Maximum shift of a host atom and defect formation energy of point defects in crystals that contain arsenic

The table lists the maximum shift of a host atom and defect formation energy of 14 point defects in crystals that contain arsenic, calculated with PBE in the unnamed code.

\begin{tabular}{lrrrr}
\hline
crystal & crystal structure & defect & max. shift of a host atom (Å) & defect formation energy (eV) \\
\hline
GaB5As6 & Cm & As vacancy (site 4 of 6), cell of 35 atoms & 0.36 & 4.8 \\
Al5As3P2 & R3m & Al-on-P antisite (site 2 of 2), cell of 70 atoms & 0.19 & 4.1 \\
InAs & zinc blende & In vacancy, cell of 31 atoms & 0.30 & 3.4 \\
RuAs2 & Pnnm & N interstitial, cell of 25 atoms & 0.27 & 3.1 \\
TaSiAs & P4/nmm & Ta-on-As antisite, cell of 24 atoms & 0.09 & 3.1 \\
AlInAsP & R3m & As interstitial, cell of 33 atoms & 0.69 & 2.8 \\
GaB6As & C2 & B vacancy (site 12 of 12), cell of 31 atoms & 0.67 & 2.6 \\
LaOs4As12 & Im-3 & Os vacancy, cell of 33 atoms & 0.04 & 2.4 \\
Al5Sb2As2P & Cm & As-on-Al antisite (next to 3 As and 1 Sb), cell of 30 atoms & 0.15 & 1.9 \\
GaAlAs2 & P-4m2 & As-on-Ga antisite, cell of 32 atoms & 0.13 & 1.9 \\
Al5GaAs6 & C2/m & As interstitial, cell of 37 atoms & 1.98 & 1.5 \\
Ga2SbAs & P-4m2 & Ga-on-Sb antisite, cell of 32 atoms & 0.17 & 1.2 \\
Al2BiAs & P3m1 & As-on-Al antisite (next to 1 As and 3 Bi), cell of 36 atoms & 0.20 & 1.1 \\
GaIn2SbAs2 & P3m1 & Ga-on-In antisite (site 1 of 4), cell of 48 atoms & 0.15 & -0.1 \\
\hline
\end{tabular}

At 1.98 Å, the maximum shift of a host atom of the As interstitial in Al5GaAs6 is the largest in the table. At 0.04 Å, that of the Os vacancy in LaOs4As12 is the smallest. The defect formation energy says little about the maximum shift of a host atom in this set of crystals.